### Calculated density, maximum zone-centre phonon frequency without LO shift and minimum optical phonon frequency of crystals that contain copper

The table below lists the density, maximum zone-centre phonon frequency without LO shift and minimum optical phonon frequency of 9 crystals that contain copper. All values were calculated with PBE in SIESTA 5.4.2.

| crystal | structure | density (g/cm³) | max. phonon at Γ, no LO shift (cm⁻¹) | min. optical phonon at Γ (cm⁻¹) |
|---|---|---|---|---|
| NiCu3 | Fm-3m | 8.867 | 274 | 203.8 |
| Li2CuS2 | P-4m2 | 2.706 | 458 | 149.2 |
| ZnCuO2 | P-6m2 | 5.832 | 444 | 148.2 |
| AlCu2Au | Heusler | 10.274 | 229 | 147.6 |
| YNi4Cu | Cmmm | 7.743 | 326 | 88.8 |
| Cu6Pt | C2/m | 10.897 | 245 | 78.5 |
| Cu3Ag3Sn2 | Pm | 8.996 | 182 | 73.3 |
| GaCuO2 | P6_3/mmc | 5.999 | 723 | 47.9 |
| RbKCu2O3 | R-3m | 2.899 | 703 | −142.8 |

The density ranged from 2.706 g/cm³ for Li2CuS2 to 10.897 g/cm³ for Cu6Pt. On the whole, the density decreased as the maximum zone-centre phonon frequency without LO shift increased, so that crystals with a higher maximum zone-centre phonon frequency without LO shift mostly had a lower density. A comparison of Cu6Pt and Cu3Ag3Sn2 gave a contrary result: Cu6Pt had a higher maximum zone-centre phonon frequency without LO shift (245 cm⁻¹, against 182 cm⁻¹ for Cu3Ag3Sn2), but its density was higher (10.897 g/cm³, against 8.996 g/cm³). GaCuO2 and Li2CuS2 also departed from the tendency: the maximum zone-centre phonon frequency without LO shift of GaCuO2 was higher (723 cm⁻¹ compared with 458 cm⁻¹), but its density (5.999 g/cm³) was higher than the density of Li2CuS2 (2.706 g/cm³). Averaged over the 3 crystals that contain oxygen, the density was 4.910 g/cm³, compared with 8.247 g/cm³ for the remaining crystals. Negative entries in the phonon frequency table represented imaginary frequencies. Their presence showed that the structure was unstable in this form.